Distance to the site's neighbours, substitution energy, density of states near the Fermi level and change in volume per atom for a set of boron-doped crystals that contain carbon

This table lists the distance to the site's neighbours, substitution energy, density of states near the Fermi level and change in volume per atom of 10 boron-doped crystals that contain carbon, which I calculated with PBE in VASP.

```
crystal     crystal structure                     defect  mean distance to neighbours (Å)  substitution energy (eV)  DOS within 0.4 eV of the Fermi level (states/eV per atom)  change in volume (%)
Zr6CN3                     R3  B-doped, cell of 30 atoms                             2.38                       2.7                                                        0.6                   1.3
Hf5C2N3                  C2/m  B-doped, cell of 30 atoms                             2.31                       2.3                                                        0.2                   1.3
NbWMoC3                  P3m1  B-doped, cell of 24 atoms                             2.26                       0.9                                                        0.4                   0.8
Ta4WC5                   R-3m  B-doped, cell of 40 atoms                             2.25                       0.0                                                        0.3                   0.4
TaC                 rock salt  B-doped, cell of 32 atoms                             2.25                       0.1                                                        0.3                   0.5
Ta2NbC3                I4/mmm  B-doped, cell of 30 atoms                             2.25                       0.0                                                        0.3                   0.5
TiTa2C3                 P-3m1  B-doped, cell of 24 atoms                             2.23                       0.4                                                        0.3                   0.7
V2CN                   P4/mmm  B-doped, cell of 32 atoms                             2.12                       0.1                                                        0.7                   0.5
Si4GeC                     Cm  B-doped, cell of 36 atoms                             2.06                      -0.6                                                        0.1                   0.7
Si5Ge2SnC4               P3m1  B-doped, cell of 36 atoms                             2.05                      -0.6                                                        0.1                   1.1
```

I split the table into the 3 crystals that contain nitrogen and the others. The mean substitution energy is 1.7 eV for the first group and 0.0 eV for the second. Crystals with a larger distance to the site's neighbours mostly have a higher substitution energy as well. This does not hold for B-doped Ta4WC5 and B-doped TiTa2C3: B-doped Ta4WC5 has the larger distance to the site's neighbours of the two, 2.25 Å against 2.23 Å, and still the lower substitution energy, 0.0 eV against 0.4 eV. I treat every defect as neutral, and the energies are given for exchange of atoms with the pure elements.